## Calculated maximum shift of a host atom and maximum gap near the Fermi level of point defects in crystals that contain aluminium

This table holds calculated maximum shift of a host atom and maximum gap near the Fermi level for 9 point defects in crystals that contain aluminium. The method is PBEsol, and the program is the unnamed code.

| crystal | crystal structure | defect | max. shift of a host atom (Å) | max. gap near the Fermi level (eV) |
|---|---|---|---|---|
| AlGa4As4P | Cm | Al-on-Ga antisite (site 2 of 4), cell of 30 atoms | 0.01 | 1.0 |
| Al4Ga3P7 | R3m | Cu interstitial, cell of 43 atoms | 0.08 | 1.3 |
| AlIn5N6 | P3m1 | N vacancy (site 6 of 6), cell of 35 atoms | 0.17 | 0.3 |
| AlGaO3 | Cc | Ga-on-Al antisite, cell of 30 atoms | 0.17 | 3.2 |
| Al2Ga2SnO8 | C2/m | O vacancy (site 3 of 4), cell of 38 atoms | 0.19 | 1.8 |
| GaAlN2 | P3m1 | Al vacancy, cell of 35 atoms | 0.24 | 2.2 |
| Al4Ga4As5P3 | Pm | Ga vacancy (site 4 of 4), cell of 31 atoms | 0.29 | 0.9 |
| Sc2AlInO6 | R3 | In vacancy, cell of 39 atoms | 0.32 | 3.7 |
| Al3Ga2InN6 | Pm | Ga interstitial, cell of 25 atoms | 1.37 | 0.7 |

The maximum shift of a host atom is largest for the Ga interstitial in Al3Ga2InN6, at 1.37 Å, and smallest for the Al-on-Ga antisite in AlGa4As4P, at 0.01 Å. No clear link between maximum shift of a host atom and maximum gap near the Fermi level appears here. Averaged over the 3 crystals that contain indium, the maximum shift of a host atom is 0.62 Å. Over the remaining crystals it is 0.16 Å.